Table of band gap, lattice parameter a and density for crystals of space group Imm2 that contain boron

I calculated the band gap, lattice parameter a and density of 12 crystals of space group Imm2 that contain boron with PBEsol in GPAW 26.7.0, and the table below lists the results. Unlike the other columns, the mean atomic mass needs no calculation, since the formula fixes it.

| crystal | band gap (eV) | mean atomic mass (u) | a (Å) | density (g/cm³) |
|---|---|---|---|---|
| Al2B3N5 | 2.869 | 16 | 2.752 | 3.43 |
| CrAl2B2 | 0.000 | 26 | 3.053 | 3.71 |
| LiAgB2C2 | 0.000 | 27 | 2.771 | 4.98 |
| YScBN3 | 0.766 | 31 | 3.118 | 4.48 |
| In2B3N5 | 1.259 | 33 | 2.853 | 6.22 |
| Al2MoB2 | 0.000 | 34 | 3.182 | 4.60 |
| AlB2As3 | 0.336 | 46 | 3.547 | 4.61 |
| Al2BAs3 | 0.612 | 48 | 3.757 | 4.10 |
| Al2WB2 | 0.000 | 52 | 3.184 | 6.93 |
| AlInBAs3 | 0.187 | 63 | 3.823 | 4.96 |
| GaB2Sb2As | 0.284 | 68 | 3.782 | 5.88 |
| Re3WB8 | 0.000 | 69 | 2.891 | 12.62 |

The largest lattice parameter a here belongs to AlInBAs3, at 3.823 Å. At the other end is Al2B3N5, with 2.752 Å. Crystals with a larger lattice parameter a mostly have a higher mean atomic mass as well, though not without exceptions. Compare AlB2As3 with Re3WB8: the first has the larger lattice parameter a (3.547 Å against 2.891 Å) and still the lower mean atomic mass (46 u against 69 u). I get a mean lattice parameter a of 3.727 Å for the 4 crystals that contain arsenic and 2.975 Å for the remaining ones. In2B3N5 and Re3WB8 have nearly the same lattice parameter a (2.853 Å and 2.891 Å), but clearly different values of mean atomic mass: 33 u and 69 u.